Calculated substitution energy and distance to the site's neighbours of point defects in crystals that contain tantalum

The table below lists the substitution energy and distance to the site's neighbours of 9 point defects in crystals that contain tantalum, calculated with PBEsol in the unnamed plane-wave code.

```
crystal     crystal structure                      defect  substitution energy (eV)  mean distance to neighbours (Å)
HfTa2C3                I4/mmm   O-doped, cell of 30 atoms                      -3.3                             2.32
TiTaNb2C4                P2/m  Hf-doped, cell of 32 atoms                      -0.5                             2.23
Ta2GaC               P6_3/mmc   V-doped, cell of 32 atoms                       0.1                             2.06
TaSn2                  I4/mcm  Al-doped, cell of 24 atoms                       0.4                             3.33
TiTaAl2                P4/mmm  Zn-doped, cell of 32 atoms                       0.5                             2.82
HfTa4C5                  R-3m  Nb-doped, cell of 40 atoms                       0.9                             2.25
Ti2TaNbRu4             P4/mmm  Bi-doped, cell of 32 atoms                       1.8                             2.73
TaNbC2                   C2/m  Cr-doped, cell of 32 atoms                       1.9                             2.17
TaN                   WC type  As-doped, cell of 36 atoms                       5.3                             2.37
```

The distance to the site's neighbours does not appear to follow the substitution energy in any consistent way here. In terms of substitution energy, the extremes are As-doped TaN (5.3 eV) and O-doped HfTa2C3 (-3.3 eV).